## Calculated minimum direct gap and formation energy for crystals of three elements

Using VASP 6.6.1 with rev-vdW-DF2, minimum direct gap and formation energy were calculated for 13 crystals of three elements. The table gives the results.

| crystal | structure | minimum direct gap (eV) | formation energy (eV/atom) |
|---|---|---|---|
| Ga2NCl | Pmn2_1 | 1.682 | -0.4354 |
| SiPb5O8 | P-1 | 2.092 | -1.5010 |
| Ca2Bi2Se5 | P-3m1 | 0.761 | -1.1364 |
| Ge2AsF | Pmn2_1 | 1.045 | -0.6559 |
| HfPtS4 | P3m1 | 1.366 | -1.0941 |
| Ge4Se3S | P2_1 | 0.970 | -0.2837 |
| MgSiF6 | P4/mmm | 1.953 | -3.1065 |
| Ca2MgSe3 | Immm | 2.449 | -1.8125 |
| HfSnO4 | P-4m2 | 1.946 | -2.7223 |
| WMoO6 | Pm | 2.300 | -2.1485 |
| WMo3Te8 | P-6m2 | 0.954 | -0.2054 |
| ZrHfSe4 | P2/m | 0.445 | -1.3580 |
| AlGa5As6 | P3m1 | 0.331 | -0.3428 |

A higher formation energy tends to come with a smaller minimum direct gap in this set. Ga2NCl and ZrHfSe4 go against this: Ga2NCl has the higher formation energy (-0.4354 eV/atom against -1.3580 eV/atom), yet its minimum direct gap is larger, 1.682 eV against 0.445 eV. A further exception: Ca2MgSe3 has the higher formation energy (-1.8125 eV/atom against -3.1065 eV/atom for MgSiF6), but its minimum direct gap (2.449 eV) is larger than the 1.953 eV of MgSiF6. The formation energy ranges from -3.1065 eV/atom for MgSiF6 to -0.2054 eV/atom for WMo3Te8. Mean formation energy: -2.1239 eV/atom for the 3 crystals that contain oxygen, -1.0431 eV/atom for all others.